**Results for crystals that contain magnesium: formation energy and band gap**

Collected below are the formation energy and band gap of 12 crystals that contain magnesium, obtained from PBEsol calculations carried out with GPAW. Unlike the other columns, the mean atomic mass requires no calculation, since it is fixed by the formula.

| crystal | structure | mean atomic mass (u) | formation energy (eV/atom) | band gap (eV) |
|---|---|---|---|---|
| MgRu2 | cubic Laves | 75.48 | 0.23 | 0.00 |
| Mg3Si | P6_3/m | 25.25 | -0.01 | 0.00 |
| Mg4AlSb | R-3m | 40.99 | -0.09 | 0.00 |
| Mg3Cu3As4 | P-43m | 56.32 | -0.14 | 0.00 |
| SrMgCuSb2 | P3m1 | 83.80 | -0.46 | 0.00 |
| MgPb2Se2S | Immm | 104.78 | -0.75 | 0.53 |
| MgS2 | R-3m | 29.48 | -0.89 | 0.88 |
| MgTi4ZnS8 | F-43m | 38.40 | -1.34 | 0.00 |
| MgAs2O6 | P-42_1m | 30.02 | -1.48 | 0.16 |
| CaMg2Se3 | P-3m1 | 54.27 | -1.51 | 2.26 |
| Mg2ZnCd3O6 | Cm | 45.60 | -1.63 | 0.63 |
| Mg2SiSnO6 | Cc | 29.14 | -2.38 | 2.61 |

Of the crystals listed, MgRu2 has the highest formation energy, at 0.23 eV/atom, and Mg2SiSnO6 the lowest, at -2.38 eV/atom. A higher formation energy generally goes along with a smaller band gap in this table. The tendency is not without exceptions. Thus MgPb2Se2S has a higher formation energy than MgTi4ZnS8 (-0.75 eV/atom against -1.34 eV/atom), yet its band gap is larger: 0.53 eV compared with 0.00 eV.